## Table of Fermi velocity, volume per atom and c-axis phonon-limited resistivity at 300 K for crystals of space group P4/mmm that contain tungsten

We calculated the Fermi velocity, volume per atom and c-axis phonon-limited resistivity at 300 K of 9 crystals of space group P4/mmm that contain tungsten with r2SCAN, using the unnamed code, and collected the results in the table below.

| crystal | mean Fermi velocity (×10⁵ m/s) | volume per atom (Å³) | c-axis phonon-limited resistivity at 300 K (μΩ cm) |
|---|---|---|---|
| RhW | 7.917 | 14.63 | 7.21 |
| Rh2WMo | 7.390 | 14.56 | 7.82 |
| CoW | 6.029 | 12.85 | 7.49 |
| WMo3 | 4.942 | 15.69 | 6.70 |
| Ta2RuW | 4.264 | 16.26 | 12.27 |
| Ti2AlW | 4.187 | 16.10 | 36.20 |
| V3W | 4.021 | 13.90 | 16.79 |
| Ti2NiW | 3.540 | 14.69 | 33.51 |
| Ta2CuW | 3.126 | 15.93 | 27.73 |

Broadly speaking, the crystals whose c-axis phonon-limited resistivity at 300 K is higher are the ones whose Fermi velocity is lower. For Rh2WMo against WMo3 it works the other way: the higher c-axis phonon-limited resistivity at 300 K belongs to Rh2WMo (7.82 μΩ cm against 6.70 μΩ cm), but the Fermi velocity of Rh2WMo is higher (7.390 ×10⁵ m/s against 4.942 ×10⁵ m/s). For the c-axis phonon-limited resistivity at 300 K, the range runs from 6.70 μΩ cm for WMo3 up to 36.20 μΩ cm for Ti2AlW.